## Survey of mean nearest-neighbour distance, minimum direct gap and formation energy in crystals of four elements

Calculations with r2SCAN+rVV10 in VASP 6.6.1 gave the mean nearest-neighbour distance, minimum direct gap and formation energy of the 9 crystals of four elements shown below.

| crystal | structure | mean nearest-neighbour distance (Å) | minimum direct gap (eV) | formation energy (eV/atom) |
|---|---|---|---|---|
| ScGeBiTe4 | R3m | 2.95 | 0.9 | -0.594 |
| GaGeBi3Se7 | P3m1 | 2.78 | 0.7 | -0.379 |
| Sn8Te3Se4S | Pm | 2.78 | 0.9 | -0.392 |
| Cs2CaH2Cl2 | P4/mmm | 2.75 | 4.3 | -1.492 |
| ZnPbTeSe | P3m1 | 2.63 | 1.6 | -0.447 |
| Mn2P2Se3S3 | R3 | 2.21 | 1.7 | -0.620 |
| YAl4GaN6 | P3m1 | 1.92 | 3.0 | -1.439 |
| Ga2InBN4 | P3m1 | 1.81 | 1.4 | -0.178 |
| NaMgBO3 | C2/c | 1.68 | 4.7 | -2.703 |

ScGeBiTe4 shows the largest mean nearest-neighbour distance of the set, 2.95 Å, and NaMgBO3 the smallest, 1.68 Å. A larger mean nearest-neighbour distance generally goes with a smaller minimum direct gap.

An exception is Cs2CaH2Cl2. With a larger mean nearest-neighbour distance than Ga2InBN4 (2.75 Å and 1.81 Å), it has the larger minimum direct gap (4.3 eV and 1.4 eV). Sn8Te3Se4S and Cs2CaH2Cl2 are close in mean nearest-neighbour distance, at 2.78 Å and 2.75 Å, yet well apart in minimum direct gap, at 0.9 eV and 4.3 eV.